The workflow computed density and mean nearest-neighbour distance for 16 crystals of space group P-62m. It used r2SCAN as the method and VASP 6.6.1 as the program. The results are collected in the following table. The chemical formula alone gives the mean atomic mass. It is listed for reference, not as a calculated result.

\begin{tabular}{lrrr}
\hline
crystal & density (g/cm³) & mean atomic mass (u) & mean nearest-neighbour distance (Å) \\
\hline
HfReSi & 13.91 & 130.9 & 2.57 \\
PbBi5 & 11.12 & 208.7 & 3.49 \\
CuRhAs & 9.33 & 80.5 & 2.49 \\
Nb2VN3 & 7.58 & 46.5 & 2.15 \\
MnFeP & 6.81 & 47.3 & 2.33 \\
ZrZnSi & 6.19 & 61.6 & 2.57 \\
CaCdGe & 5.41 & 75.0 & 2.88 \\
CaCuAs & 5.23 & 59.5 & 2.73 \\
CaInGe & 5.13 & 75.8 & 2.92 \\
Y3CoO6 & 4.16 & 42.2 & 2.04 \\
RbO & 4.01 & 50.7 & 2.16 \\
Y3TiO6 & 3.98 & 41.1 & 2.06 \\
Mg5Cd & 2.99 & 39.0 & 3.10 \\
K5AgS3 & 2.25 & 44.4 & 2.88 \\
KS & 1.94 & 35.6 & 2.65 \\
K5LiS3 & 1.75 & 33.2 & 2.81 \\
\hline
\end{tabular}

Of all crystals in the table, HfReSi has the highest density, with 13.91 g/cm³. K5LiS3 has the lowest, with 1.75 g/cm³. The mean atomic mass and the density mostly rise together. Where the mean atomic mass is higher, the density is usually higher too. The tendency does not hold for every pair. For CaInGe, the mean atomic mass is higher than for Nb2VN3 (75.8 u and 46.5 u), but the density is lower (5.13 g/cm³ and 7.58 g/cm³). The volume per atom of CaInGe is 24.5 Å³. For Nb2VN3 it is 10.2 Å³. This difference makes CaInGe the less dense crystal, even though its atoms are heavier. The mean density is 1.98 g/cm³ for the 3 crystals that contain sulfur and 6.60 g/cm³ for all others.